### Table of films that contain oxygen with ionisation energy, minimum direct gap and mean nearest-neighbour distance

For 12 films that contain oxygen I calculated the ionisation energy, minimum direct gap and mean nearest-neighbour distance with r2SCAN, using VASP 6.6.1, and collected the results in the table below.

| crystal | crystal structure | film | ionisation energy (eV) | minimum direct gap (eV) | mean nearest-neighbour distance (Å) |
|---|---|---|---|---|---|
| SiO2(100) | rutile | 8.4 Å | 9.10 | 5.57 | 1.7282 |
| Al2Ge2O7(001) | C2/c | 4.6 Å | 6.85 | 4.02 | 1.6903 |
| MgO(110) | zinc blende | 16.3 Å | 5.76 | 3.81 | 1.9459 |
| Ta2O5(001) | C2/c | 8.0 Å | 8.68 | 3.47 | 1.8449 |
| MgZnO2(001) | I4_1/amd | 8.5 Å | 4.60 | 3.44 | 2.0970 |
| HfO2(110) | I4_1/amd | 4.2 Å | 5.57 | 3.43 | 1.9499 |
| NaNO2(110) | Imm2 | 6.1 Å | 6.07 | 3.12 | 1.5389 |
| ZrHfO4(010) | Pmmn | 5.3 Å | 4.94 | 3.01 | 2.0626 |
| ZnSn2O3(100) | C2/m | 8.9 Å | 5.10 | 2.38 | 2.0445 |
| LaCuSeO(100) | P4/nmm | 8.0 Å | 3.64 | 1.78 | 2.3360 |
| TiGeO4(010) | Cmmm | 9.6 Å | 7.77 | 1.17 | 1.8809 |
| Cs2O(11-20) | R-3m | 8.3 Å | 2.00 | 1.11 | 2.6712 |

On the whole, ionisation energy and mean nearest-neighbour distance move in opposite directions here. Where the ionisation energy is higher, the mean nearest-neighbour distance is usually smaller. Ta2O5(001) and NaNO2(110) go against the trend. The ionisation energy is higher for Ta2O5(001) (8.68 eV versus 6.07 eV), but the mean nearest-neighbour distance of Ta2O5(001) (1.8449 Å) is larger than that of NaNO2(110) (1.5389 Å).